The table that follows gathers 16 crystals of space group P3m1 that contain nitrogen together with their elastic constant C11 and shear modulus. The values are not measured but calculated, with SevenNet-l3i5 as implemented in SevenNet.

| crystal | C11 (GPa) | shear modulus (GPa) |
|---|---|---|
| Ti2NbMoN4 | 461.0 | 114.73 |
| Y2Sc3AlN6 | 314.3 | 104.81 |
| CrW3MoN5 | 500.0 | 74.37 |
| GaIn3N4 | 208.6 | 55.47 |
| HfTiCN | 437.5 | 124.40 |
| TiV4CN4 | 537.1 | 154.73 |
| Y2Sc3GaN6 | 316.9 | 99.07 |
| In3AsN2 | 123.7 | 25.21 |
| Al2PN | 158.9 | 37.26 |
| Y2Sc3InN6 | 326.7 | 104.62 |
| ZrNbCN | 454.3 | 139.15 |
| HfTiCrN3 | 296.9 | 66.24 |
| YScAlN3 | 301.5 | 92.46 |
| ZrMoCN | 366.8 | 72.87 |
| TiNbN2 | 253.8 | 39.74 |
| Al2GaInN4 | 284.1 | 82.16 |

Of the crystals in the table, TiV4CN4 has the highest shear modulus, 154.73 GPa, and In3AsN2 the lowest, 25.21 GPa. On the whole, crystals with a higher elastic constant C11 also have a higher shear modulus, although the rule is not without exceptions. I note an exception in CrW3MoN5 and Y2Sc3AlN6. Although CrW3MoN5 has a higher elastic constant C11 (500.0 GPa) than Y2Sc3AlN6 (314.3 GPa), its shear modulus of 74.37 GPa is lower than the 104.81 GPa found for Y2Sc3AlN6. ZrMoCN and YScAlN3 also run against the tendency: the elastic constant C11 is 366.8 GPa for ZrMoCN and 301.5 GPa for YScAlN3, yet the shear modulus is 72.87 GPa for ZrMoCN and 92.46 GPa for YScAlN3, so the shear modulus of ZrMoCN is lower. Averaged over the 4 crystals that contain carbon, the shear modulus is 122.79 GPa. For the remaining crystals the mean is 74.68 GPa. Stepping down the group in Y2Sc3AlN6 104.81 GPa, Y2Sc3GaN6 99.07 GPa, Y2Sc3InN6 104.62 GPa does not change the shear modulus in a uniform direction. Whether all of these crystals can be synthesised is not something these calculations reveal, and some of them exist only on paper.